# Elastic constant C13, minimum optical phonon frequency and elastic constant C11, crystals that contain magnesium

Elastic constant C13, minimum optical phonon frequency and elastic constant C11 were calculated for 12 crystals that contain magnesium with SevenNet-0 in SevenNet 0.13.0 and are collected below.

```
crystal            C13 (GPa)  min. optical phonon at Γ (cm⁻¹)  C11 (GPa)
MgTiO3 (R-3c)         112.83                          -238.89        354
Mg2ZnCdO4 (R-3m)      100.01                            81.72        245
Mg2Zn5CdO8 (R3m)       80.55                            31.71        178
MgZnCd2O4 (R3m)        75.64                            42.01        141
MgPd2Sn2 (P4/nmm)      73.91                            15.23         50
LiMg2Cd3O8 (R3m)       59.86                            45.99        119
MgZn6CdS8 (P-42m)      54.87                            67.34         89
MgZn2CdS4 (P3m1)       40.12                            45.78         90
MgZn5Se3S3 (P3m1)      37.60                            33.03         93
Mg4CdS5 (R3m)          34.09                            41.66         87
MgZn3Se4 (R3m)         33.81                            40.83         87
MgZn5Te6 (R3)          28.25                            42.91         61
```

In most rows a higher elastic constant C13 goes with a higher elastic constant C11. Counterexample: elastic constant C13 of MgPd2Sn2 is higher than that of MgZn5Se3S3 (73.91 GPa, 37.60 GPa), yet the elastic constant C11 of MgPd2Sn2 is lower (50 GPa, 93 GPa). The phonon frequencies are tabulated below, with imaginary frequencies written as negative numbers. A structure with one or more of these is not stable in this form.